Calculated formation energy and maximum zone-centre phonon frequency without LO shift of crystals of three elements

Consider the following 6 crystals of three elements. Their formation energy and maximum zone-centre phonon frequency without LO shift were calculated using VASP at the r2SCAN level, and the results are given in the table. The mean atomic mass listed here is fixed by the formula and is not part of the computed data.

```
crystal                formation energy (eV/atom)  max. phonon at Γ, no LO shift (cm⁻¹)  mean atomic mass (u)
YSc4N5 (I4/mmm)                           -2.1285                                   668                  33.9
Mg3Cd2O5 (R-3m)                           -2.2677                                   622                  37.8
GaAsS4 (I-4)                              -0.3631                                   411                  45.5
Mg2PCl (P-6m2)                            -1.1152                                   345                  28.8
NbCoSi (half-Heusler)                     -0.6416                                   336                  60.0
GaInBi2 (P3m1)                            -0.0084                                   176                 150.6
```

As a general tendency, where the maximum zone-centre phonon frequency without LO shift is higher, the formation energy is lower. Compare YSc4N5 with Mg3Cd2O5: YSc4N5 has the higher maximum zone-centre phonon frequency without LO shift, 668 cm⁻¹ as against 622 cm⁻¹, and yet its formation energy (-2.1285 eV/atom) is higher than that of Mg3Cd2O5 (-2.2677 eV/atom). Looking down the formation energy column, the values run from -2.2677 eV/atom for Mg3Cd2O5 up to -0.0084 eV/atom for GaInBi2.